We calculated the maximum zone-centre phonon frequency without LO shift and Debye temperature of 16 crystals of four elements with SevenNet-0 as implemented in SevenNet, and the table that follows reports the values obtained. The column giving the mean atomic mass is determined by the formula of each crystal rather than by the calculations.

```
crystal      structure  mean atomic mass (u)  max. phonon at Γ, no LO shift (cm⁻¹)  elastic Debye temperature (K)
PtIrSiGe            Pm                 122.0                                 342.1                          197.6
ZrHfCr2W2         Imm2                 123.6                                 198.2                          245.3
CoPtSiGe        Pmn2_1                  88.7                                 371.8                          248.4
Y2TaAs3O          Immm                  85.6                                 493.5                          253.2
Zn2CdSnO4           Pm                  53.2                                 514.3                          254.7
KSrFe4As4         C2/m                  65.0                                 272.1                          266.4
Ga4SbAsP2        P-42m                  67.2                                 309.1                          269.6
Ni6Pt2Si7Ge         Pm                  63.2                                 379.9                          307.3
MnCoNi5Pt         Pmmm                  75.3                                 270.3                          343.1
K2Al2SO3          R-3m                  26.5                                 971.0                          413.8
SiSn2PbO8           P2                  50.1                                 721.5                          432.1
Sr3Hf2NbO9      P4/mmm                  57.1                                 696.8                          471.6
BaCaSn2O6       P4/mmm                  51.1                                 733.9                          476.9
AlGaCu2O4         Imm2                  36.0                                 749.6                          487.4
ZrHfTi4N6         C2/m                  45.4                                 554.4                          606.8
KSrTi2O6        P4/mmm                  31.8                                 700.0                          610.2
```

As a rule, though not without exceptions, the crystals with a higher mean atomic mass are those with a lower maximum zone-centre phonon frequency without LO shift. One pair that departs from this trend is PtIrSiGe and MnCoNi5Pt. Although the mean atomic mass of PtIrSiGe is higher (122.0 u compared with 75.3 u), its maximum zone-centre phonon frequency without LO shift of 342.1 cm⁻¹ is higher than the 270.3 cm⁻¹ found for MnCoNi5Pt. At the upper end of the maximum zone-centre phonon frequency without LO shift values stands K2Al2SO3 with 971.0 cm⁻¹, and at the lower end stands ZrHfCr2W2 with 198.2 cm⁻¹. Splitting the table into the 8 crystals that contain oxygen and the rest, we obtain mean maximum zone-centre phonon frequency without LO shift values of 697.6 cm⁻¹ and 337.2 cm⁻¹, respectively.